## Calculated lattice parameter c, volume per atom and band gap of crystals of space group P-31m

The lattice parameter c, volume per atom and band gap shown here for 7 crystals of space group P-31m are calculated values. SIESTA was used, with RPBE as the method.

```
crystal   c (Å)  volume per atom (Å³)  band gap (eV)
PbAs2O6   5.612                 13.86            1.9
SrAs2O6   5.557                 13.57            2.8
NiAs2Se6  5.278                 23.24            0.0
NiAs2S6   5.061                 19.35            0.0
CdAs2O6   5.050                 12.18            1.4
MnAs2O6   4.804                 11.37            0.6
NiAs2O6   4.550                 10.62            1.0
```

In general, the volume per atom is larger where the lattice parameter c is larger. An exception is found for PbAs2O6 and NiAs2Se6: the lattice parameter c of PbAs2O6 is larger (5.612 Å against 5.278 Å), yet its volume per atom is smaller (13.86 Å³ against 23.24 Å³). Likewise, SrAs2O6 is found to have a larger lattice parameter c than NiAs2S6 (5.557 Å and 5.061 Å, respectively), yet a volume per atom that is smaller (13.57 Å³ and 19.35 Å³). Of all crystals in the table, NiAs2O6 has the smallest lattice parameter c (4.550 Å) and PbAs2O6 the largest (5.612 Å). NiAs2S6 and CdAs2O6 are almost alike in lattice parameter c (5.061 Å, 5.050 Å) but clearly apart in volume per atom (19.35 Å³, 12.18 Å³).